# Computed minimum optical phonon frequency, Debye temperature, longitudinal speed of sound and minimum direct gap, crystals of space group P2_1/c

Included here are 9 crystals of space group P2_1/c, each with its minimum optical phonon frequency, Debye temperature, longitudinal speed of sound and minimum direct gap. The calculations were carried out in the unnamed code at the PBEsol level.

| crystal | min. optical phonon at Γ (cm⁻¹) | elastic Debye temperature (K) | longitudinal speed of sound (km/s) | minimum direct gap (eV) |
|---|---|---|---|---|
| RbSeCF3 | 19.87 | 135 | 2.2 | 3.681 |
| BeAgN | 49.82 | 373 | 5.2 | 1.302 |
| Ca2GeO4 | 59.08 | 425 | 5.8 | 3.994 |
| BeCuN | 73.75 | 481 | 6.5 | 0.960 |
| ZrHfO4 | 85.80 | 525 | 6.9 | 3.707 |
| ZrO2 | 107.09 | 577 | 7.2 | 3.643 |
| GeSnO4 | 50.78 | 628 | 7.4 | 1.001 |
| MgSc2GeO6 | 107.28 | 683 | 8.0 | 4.445 |
| TiO2 | 137.44 | 734 | 8.5 | 2.313 |

Across the set, Debye temperature ranges from 135 K for RbSeCF3 to 734 K for TiO2. In this set, longitudinal speed of sound and Debye temperature give one and the same ranking of the crystals. Splitting the table, the 6 crystals that contain oxygen average 595 K in Debye temperature, and the remainder 330 K.